This table gives calculated density of states near the Fermi level and mean nearest-neighbour distance for 11 films with (101) faces. The calculations used PBEsol and were run in the unnamed plane-wave code.

| crystal | crystal structure | film | DOS within 0.2 eV of the Fermi level (states/eV per atom) | mean nearest-neighbour distance (Å) |
|---|---|---|---|---|
| Th4CuAu(101) | – | 9 Å, Au at the surface | 1.305 | 2.945 |
| Th4CuAg(101) | – | 9 Å, Ag at the surface | 1.344 | 2.943 |
| Tl2Au(101) | I4/mcm | 4.4 Å | 0.476 | 2.788 |
| Ta3WMo2(101) | P4/mmm | 12.1 Å | 0.885 | 2.698 |
| TaNbIr2(101) | – | 9 Å, Ta at the surface | 0.860 | 2.684 |
| Zr2Rh(101) | I4/mcm | 8.4 Å | 1.239 | 2.655 |
| Co2Sn3Bi(101) | – | 8 Å, Bi at the surface | 0.827 | 2.597 |
| Hf3Si2(101) | P4/mbm | 9.6 Å | 0.809 | 2.594 |
| Ta10Ni2Si3(101) | – | 10 Å, Ni at the surface | 1.018 | 2.539 |
| Zr2Fe(101) | I4/mcm | 4.2 Å | 1.252 | 2.421 |
| Ti2N(101) | rutile | 10.2 Å | 0.947 | 2.023 |

Sorting by density of states near the Fermi level leaves the mean nearest-neighbour distance scattered without a visible pattern. The range of mean nearest-neighbour distance runs from 2.023 Å for Ti2N(101) up to 2.945 Å for Th4CuAu(101).